## Computed mean nearest-neighbour distance, minimum direct gap, electron affinity and ionisation energy across films with (010) faces

For 16 films with (010) faces I computed the mean nearest-neighbour distance, minimum direct gap, electron affinity and ionisation energy with r2SCAN in the unnamed plane-wave code, and the results are collected in the table below.

<table>
<tr><th>crystal</th><th>crystal structure</th><th>film</th><th>mean nearest-neighbour distance (Å)</th><th>minimum direct gap (eV)</th><th>electron affinity (eV)</th><th>ionisation energy (eV)</th></tr>
<tr><td>OsP2(010)</td><td>Pnnm</td><td>11.8 Å</td><td>2.254</td><td>0.77</td><td>4.828</td><td>5.552</td></tr>
<tr><td>In5Sb2AsP2(010)</td><td>Cm</td><td>6.5 Å</td><td>2.617</td><td>0.84</td><td>4.420</td><td>5.090</td></tr>
<tr><td>AgSbSe(010)</td><td>Pnma</td><td>6.4 Å</td><td>2.553</td><td>1.01</td><td>4.129</td><td>5.114</td></tr>
<tr><td>In3AsP2(010)</td><td>Imm2</td><td>12.6 Å</td><td>2.554</td><td>1.15</td><td>4.112</td><td>5.262</td></tr>
<tr><td>NbAlO4(010)</td><td>Pbcn</td><td>16.9 Å</td><td>1.848</td><td>3.14</td><td>3.975</td><td>7.076</td></tr>
<tr><td>MgZnO2(010)</td><td>C2/m</td><td>4.5 Å</td><td>2.028</td><td>0.66</td><td>3.930</td><td>4.542</td></tr>
<tr><td>Ag2S3(010)</td><td>Fdd2</td><td>12.3 Å</td><td>2.229</td><td>1.78</td><td>3.852</td><td>5.524</td></tr>
<tr><td>SrW2O6(010)</td><td>C2/m</td><td>4.4 Å</td><td>1.885</td><td>3.19</td><td>3.573</td><td>6.572</td></tr>
<tr><td>Sc4AlN5(010)</td><td>Immm</td><td>8.9 Å</td><td>2.145</td><td>0.77</td><td>3.029</td><td>3.795</td></tr>
<tr><td>HfNbO4(010)</td><td>Pmmn</td><td>7.2 Å</td><td>1.998</td><td>0.19</td><td>3.014</td><td>3.205</td></tr>
<tr><td>YNbO4(010)</td><td>C2/c</td><td>5.5 Å</td><td>1.908</td><td>4.57</td><td>2.836</td><td>7.408</td></tr>
<tr><td>Mg2SnS3(010)</td><td>Immm</td><td>11.0 Å</td><td>2.577</td><td>2.31</td><td>2.431</td><td>4.600</td></tr>
<tr><td>SrSO3(010)</td><td>P2_1/m</td><td>10.5 Å</td><td>1.731</td><td>4.48</td><td>1.501</td><td>5.980</td></tr>
<tr><td>SrCa4O5(010)</td><td>C2/m</td><td>5.1 Å</td><td>2.305</td><td>1.84</td><td>1.460</td><td>3.302</td></tr>
<tr><td>KClO3(010)</td><td>P2_1/m</td><td>14.0 Å</td><td>1.739</td><td>5.66</td><td>1.264</td><td>6.926</td></tr>
<tr><td>Na5LiC6(010)</td><td>Imm2</td><td>6.1 Å</td><td>1.865</td><td>3.94</td><td>0.944</td><td>4.852</td></tr>
</table>

Looking at the ionisation energy, the extremes are YNbO4(010) at 7.408 eV and HfNbO4(010) at 3.205 eV. Crystals with a larger minimum direct gap tend to have a higher ionisation energy as well, though the trend is not strict. One pair that goes against the trend is Mg2SnS3(010) and OsP2(010). The minimum direct gap is 2.31 eV for Mg2SnS3(010) and 0.77 eV for OsP2(010), while the ionisation energy is 4.600 eV and 5.552 eV, so the ionisation energy of Mg2SnS3(010) is lower despite its larger minimum direct gap.